Point defects in crystals that contain nitrogen: calculated density of states near the Fermi level, outward shift of the neighbours, maximum shift of a host atom and defect formation energy

Covered here: 14 point defects in crystals that contain nitrogen, each with its density of states near the Fermi level, outward shift of the neighbours, maximum shift of a host atom and defect formation energy as calculated by PBE in the unnamed plane-wave code.

| crystal | crystal structure | defect | DOS within 0.4 eV of the Fermi level (states/eV per atom) | mean outward shift of neighbours (Å) | max. shift of a host atom (Å) | defect formation energy (eV) |
|---|---|---|---|---|---|---|
| Hf3InN4 | Pm-3m | Hf-on-In antisite, cell of 32 atoms | 0.29 | −0.02 | 0.1 | −4.567 |
| Mg6Zn2BN | P4/mmm | B vacancy, cell of 39 atoms | 0.35 | −0.02 | 0.1 | −1.603 |
| HfW5N6 | P-31m | W vacancy (site 1 of 3), cell of 35 atoms | 0.34 | 0.08 | 0.3 | −0.502 |
| TaNbVN3 | Amm2 | V-on-Nb antisite, cell of 30 atoms | 0.17 | −0.03 | 0.0 | 0.116 |
| W2MoN3 | P3m1 | Mo vacancy (site 2 of 2), cell of 47 atoms | 0.61 | 0.04 | 0.2 | 1.365 |
| VW2N3 | Amm2 | N vacancy (next to 4 V and 2 W), cell of 29 atoms | 0.46 | 0.02 | 0.1 | 1.603 |
| HfTi2N3 | P2/m | Ti vacancy (site 1 of 3), cell of 23 atoms | 0.34 | 0.11 | 0.1 | 2.414 |
| Ti3CN2 | P-3m1 | N vacancy, cell of 23 atoms | 0.37 | 0.07 | 0.1 | 2.475 |
| ZrTi2N3 | I4/mmm | N vacancy (next to 2 Ti and 4 Zr), cell of 29 atoms | 0.43 | 0.04 | 0.1 | 2.756 |
| TiTaN2 | P-3m1 | N vacancy, cell of 35 atoms | 0.57 | 0.05 | 0.1 | 3.257 |
| Ta2Nb3N5 | P-6m2 | Nb vacancy (site 2 of 2), cell of 39 atoms | 0.23 | 0.08 | 0.2 | 3.551 |
| HfTi3CN3 | R3m | Hf vacancy, cell of 31 atoms | 0.33 | 0.06 | 0.1 | 4.637 |
| Zr2Hf4C3N3 | Cm | Hf vacancy (next to 3 C and 3 N), cell of 23 atoms | 0.16 | 0.11 | 0.1 | 5.419 |
| Hf2CN | C2/m | Hf vacancy (site 2 of 3), cell of 23 atoms | 0.30 | 0.10 | 0.2 | 5.981 |

Among all entries, the Hf vacancy in Hf2CN shows the highest defect formation energy (5.981 eV) and the Hf-on-In antisite in Hf3InN4 the lowest (−4.567 eV). In general, a higher defect formation energy goes with a larger outward shift of the neighbours in this table. The N vacancy in ZrTi2N3 and the W vacancy in HfW5N6 run against this tendency: the N vacancy in ZrTi2N3 has the higher defect formation energy of the two (2.756 eV against −0.502 eV), yet its outward shift of the neighbours is smaller (0.04 Å against 0.08 Å). Crystals that contain carbon, 4 in all, reach a mean defect formation energy of 4.628 eV. The remaining ones come to 0.839 eV. Defect energies here are for neutral defects, with atoms exchanged with the pure elements.